Using VASP 6.6.1 with rVV10, we computed the energy above the bulk and band gap of 10 sheets that contain sulfur. The table gives the values.

```
crystal           form  energy above the bulk (J/m²)  band gap (eV)
TiTeS         4 layers                           0.4            0.0
CoC2S2N2      3 layers                           0.3            0.0
VSnS4         2 layers                           0.4            0.0
CoSBr         2 layers                           0.4            0.0
VPtSnS6   single layer                           0.4            0.2
PtMoSeS3      2 layers                           0.4            0.2
GeSnSeS       4 layers                           0.5            0.7
MoTeS         2 layers                           0.5            0.8
W2MoS6        3 layers                           0.5            1.1
MoSeS     single layer                           0.5            1.5
```

On the whole, the band gap tended to be larger where the energy above the bulk was higher. We split the table into the 4 crystals that contain molybdenum and the rest. Their mean band gaps were 0.9 eV and 0.1 eV.